Tabulated minimum direct gaps of crystals of space group P4/nmm

For 8 crystals of space group P4/nmm, the minimum direct gaps were calculated with HSE06 in the unnamed plane-wave code. The values are collected in the following table. All calculations start from structures relaxed beforehand with PBE+D3(BJ). The mean atomic mass in the table is not a calculated result but follows directly from the chemical formula.

```
crystal,mean atomic mass (u),minimum direct gap (eV)
LaBiS2O,85.6,1.3
CdSnO2,65.8,1.8
ZnSnO2,54.0,2.1
LiBiSO,66.0,2.4
PbO,111.6,3.3
LiLaSO,48.5,4.2
SrO,51.8,4.7
BaO,76.7,4.9
```

The minimum direct gap and the mean atomic mass show no clear relation in this table. Among these crystals, BaO has the largest minimum direct gap, at 4.9 eV, and LaBiS2O the smallest, at 1.3 eV.